Calculated density and mean nearest-neighbour distance for crystals that contain silver

The table lists the density and mean nearest-neighbour distance of 17 crystals that contain silver, calculated with PET-OMAD-S in UPET. The mean atomic mass is taken from the formula, so it is not an output of the calculations. Calculations of this kind cannot tell whether every crystal in this list can actually be made. Some are known only on paper.

| crystal | structure | density (g/cm³) | mean nearest-neighbour distance (Å) | mean atomic mass (u) |
|---|---|---|---|---|
| Lu4Ag2AuPt | R-3m | 13.00 | 2.9696 | 163.5 |
| AgPb | P4/mmm | 11.50 | 3.1023 | 157.5 |
| ZnAgPt2 | P4/mmm | 15.80 | 2.6685 | 140.9 |
| Ag2Te | Cmce | 8.32 | 2.8448 | 114.4 |
| Ag5Sn | R32 | 10.40 | 2.8995 | 109.7 |
| AgBi2S3Cl | P2_1/m | 6.91 | 2.6873 | 93.9 |
| NbAg3Te2S2 | Cmm2 | 5.36 | 2.4806 | 92.0 |
| CsAgO | I4/mmm | 5.44 | 2.3349 | 85.6 |
| Cu2AgPd | P4/mmm | 10.51 | 2.6367 | 85.3 |
| AgAuHgSiS4 | I-4 | 6.37 | 2.2864 | 82.7 |
| Ag5SbS4 | Cmc2_1 | 6.57 | 2.4756 | 78.9 |
| ScAgSe2 | P-3m1 | 6.21 | 2.7260 | 77.7 |
| CaZnAg | C2/m | 5.59 | 2.7759 | 71.1 |
| LiAlAg2 | Heusler | 6.83 | 2.7009 | 62.4 |
| CoAgO2 | R-3m | 7.72 | 1.9481 | 49.7 |
| NaAgO | I4/mmm | 4.77 | 2.1438 | 49.0 |
| AgTcO4 | I4_1/a | 5.69 | 1.8521 | 44.8 |

The mean atomic mass and the mean nearest-neighbour distance tend to rise together: a higher mean atomic mass usually goes with a larger mean nearest-neighbour distance. The tendency does not hold for NbAg3Te2S2 and CaZnAg. Although the mean atomic mass of NbAg3Te2S2 is higher (92.0 u against 71.1 u), its mean nearest-neighbour distance is smaller (2.4806 Å against 2.7759 Å). The mean nearest-neighbour distance ranges from 1.8521 Å for AgTcO4 to 3.1023 Å for AgPb.